**Crystals that contain iodine compared by volume per atom, density and band gap**

I ran LAK calculations in VASP for 8 crystals that contain iodine, and the table collects the resulting volume per atom, density and band gap. I include the mean atomic mass for reference. It depends only on the formula.

```
crystal   structure  volume per atom (Å³)  density (g/cm³)  mean atomic mass (u)  band gap (eV)
CsRbPtI6      F-43m                 42.49             5.10                130.54           0.72
Rb2PtI6       Fm-3m                 41.42             5.02                125.27           0.66
AuPTeI       Pmc2_1                 31.49             6.36                120.61           0.00
LaIO         P4/nmm                 28.15             5.54                 93.94           3.98
K4I3Cl        Pm-3m                 41.20             2.88                 71.57           4.62
MgScSe2I      I-4m2                 30.49             3.86                 70.82           2.32
Li4I3Br       Pm-3m                 26.81             3.78                 61.05           5.08
BaBIF4        F-43m                 19.26             4.32                 50.15           5.45
```

The band gaps range from 0.00 eV for AuPTeI up to 5.45 eV for BaBIF4. I see a general tendency for the band gap to be smaller when the mean atomic mass is higher. It is a tendency, not a law. The rule does not hold for CsRbPtI6 compared with AuPTeI. Its mean atomic mass is higher (130.54 u versus 120.61 u), but its band gap is larger (0.72 eV versus 0.00 eV). For K4I3Cl and MgScSe2I, the mean atomic masses of 71.57 u and 70.82 u are practically the same, while the band gaps of 4.62 eV and 2.32 eV differ clearly.